Crystals that contain manganese: maximum atomic spin moment, density of states near the Fermi level and degree of spin polarisation near the Fermi level

The table below lists the maximum atomic spin moment, density of states near the Fermi level and degree of spin polarisation near the Fermi level of 9 crystals that contain manganese, calculated with PBE in Quantum ESPRESSO. Structural relaxation preceded the calculations and was done with LDA. Mean atomic masses were obtained from the formulas, not from the calculations.

```
crystal              max. spin moment of an atom (μB)  mean atomic mass (u)  DOS within 0.2 eV of the Fermi level (states/eV per atom)  degree of spin polarisation (%)
Mn6ZnAuN2 (P4/mmm)                                2.6                    62                                                       0.73                                8
MnZn3Be3Co (P-4m2)                                2.0                    42                                                       0.51                                9
Mn6ZnAgN2 (P4/mmm)                                2.6                    53                                                       0.78                               19
La2Mn3AuSi4 (P-4m2)                               2.8                    75                                                       0.69                               20
MnSe (rock salt)                                  3.8                    67                                                       0.64                               29
VMnO4 (Cmmm)                                      2.2                    28                                                       0.47                               31
MnZn2Ni (P4/mmm)                                  2.6                    61                                                       0.60                               38
MnTe (NiAs type)                                  2.0                    91                                                       1.17                               40
MnAuC2O6 (R-3)                                    3.4                    37                                                       0.38                              100
```

In this set of crystals, the maximum atomic spin moment does not follow the density of states near the Fermi level in any clear way.